### The isotopically pure lattice thermal conductivity at 300 K, minimum direct gap and lattice parameter a of crystals of space group Imma that contain oxygen from calculation

Using the unnamed code, I obtained the isotopically pure lattice thermal conductivity at 300 K, minimum direct gap and lattice parameter a of 7 crystals of space group Imma that contain oxygen at the PBEsol level. These calculated values are listed in the table.

| crystal | lattice thermal conductivity at 300 K, single isotopes (W/(m K)) | minimum direct gap (eV) | a (Å) |
|---|---|---|---|
| Cd2SnO4 | 8.36 | 0.27 | 6.3998 |
| Zn2SnO4 | 12.51 | 0.92 | 5.9928 |
| GaInCdO4 | 11.50 | 1.13 | 6.1714 |
| InGaZnO4 | 13.55 | 1.62 | 6.0377 |
| MgGaInO4 | 15.25 | 2.21 | 6.0535 |
| Ca2SnO4 | 11.92 | 2.57 | 6.4773 |
| Mg2SnO4 | 22.40 | 2.69 | 6.0568 |

I find the largest minimum direct gap for Mg2SnO4 (2.69 eV) and the smallest minimum direct gap for Cd2SnO4 (0.27 eV). As a rule, though not without exception, a crystal with a higher isotopically pure lattice thermal conductivity at 300 K also has a larger minimum direct gap here. I find a departure from this tendency in InGaZnO4 and Ca2SnO4. The isotopically pure lattice thermal conductivity at 300 K is 13.55 W/(m K) for InGaZnO4 and 11.92 W/(m K) for Ca2SnO4, so it is higher for InGaZnO4, yet the minimum direct gap of InGaZnO4, 1.62 eV, is smaller than the 2.57 eV of Ca2SnO4.